**Calculated band gap, formation energy and effective electron mass for crystals of space group C2/m**

The band gap, formation energy and effective electron mass shown here were calculated for 9 crystals of space group C2/m with Quantum ESPRESSO 7.5 at the PBEsol level.

```
crystal    band gap (eV)  formation energy (eV/atom)  electron mass (mₑ)
ScAlO3               4.2                      -3.338               1.314
Mg4ZrHfO8            4.1                      -3.064               1.161
Y2InCu3O6            1.9                      -1.987               0.762
Sr2SiCN4             1.5                      -0.702               0.573
YInCu2O4             1.2                      -1.776               0.530
Sc4InN5              0.7                      -1.630               0.414
Al4GeO8              3.9                      -2.777               0.408
Na2AlGaO4            3.8                      -2.236               0.345
Zn2GeSnO6            1.5                      -1.600               0.223
```

Most crystals with a larger band gap have a lower formation energy, with some exceptions. Sr2SiCN4 and Sc4InN5 go against this. Sr2SiCN4 has the larger band gap (1.5 eV against 0.7 eV), yet its formation energy, -0.702 eV/atom, is higher than that of Sc4InN5, -1.630 eV/atom. No crystal in the table exceeds the band gap of ScAlO3, 4.2 eV, and none falls below that of Sc4InN5, 0.7 eV. Crystals that contain aluminium, 3 in number, average 4.0 eV in band gap, compared with 1.8 eV for the rest.